The band gap and net spin moment per atom given here for 6 sheets that contain oxygen are calculated values, obtained with r2SCAN in VASP. The geometries were taken from an earlier relaxation with PBEsol.

| crystal | band gap (eV) | net moment per atom (μB) |
|---|---|---|
| Cd2FeO6 | 0.00 | 0.0 |
| NiCl2O8 | 3.05 | 0.2 |
| MnFeP2O6 | 0.00 | 0.9 |
| Cr2SBr2O | 1.04 | 1.0 |
| Mn2FeO6 | 0.00 | 1.1 |
| FeClO | 0.41 | 1.7 |

In the present data, the net spin moment per atom and the band gap are not related in any evident way.